Crystals that contain germanium compared by volume per atom and density

For 10 crystals that contain germanium, the volume per atom and density were calculated with PBE in VASP 6.6.1. The results are listed in the table below. The mean atomic mass is obtained from the formula alone and is not an outcome of the calculations.

| crystal | volume per atom (Å³) | mean atomic mass (u) | density (g/cm³) |
|---|---|---|---|
| Pt9Ge8 (P1) | 17.9 | 137.46 | 12.75 |
| PtGe (Fd-3m) | 16.7 | 133.86 | 13.28 |
| GeSnTe3 (R3c) | 32.8 | 114.83 | 5.82 |
| HfGe3 (Pmmn) | 18.3 | 99.09 | 8.99 |
| PdGe2 (P6/mmm) | 18.3 | 83.89 | 7.62 |
| Ge6N (F-43m) | 26.0 | 64.26 | 4.10 |
| LiGe2As3 (P-3m1) | 20.0 | 62.83 | 5.22 |
| Ca4Ge3 (P6/mmm) | 26.2 | 54.03 | 3.43 |
| Si2Ge (P-4n2) | 18.4 | 42.93 | 3.87 |
| LiGeN (I4mm) | 18.6 | 31.19 | 2.78 |

Crystals with a higher density tend to have a smaller volume per atom. Compare GeSnTe3 (density 5.82 g/cm³, volume per atom 32.8 Å³) with LiGeN (density 2.78 g/cm³, volume per atom 18.6 Å³). The density is higher for GeSnTe3, but the volume per atom is larger, contrary to the tendency. Compared with LiGeN, GeSnTe3 has more volume per atom and nevertheless a higher density. This is explained by the mean atomic mass, which is 114.83 u for GeSnTe3 and 31.19 u for LiGeN. In the ratio of mass to volume, the mass difference dominates. The volume per atom ranges from 16.7 Å³ for PtGe to 32.8 Å³ for GeSnTe3.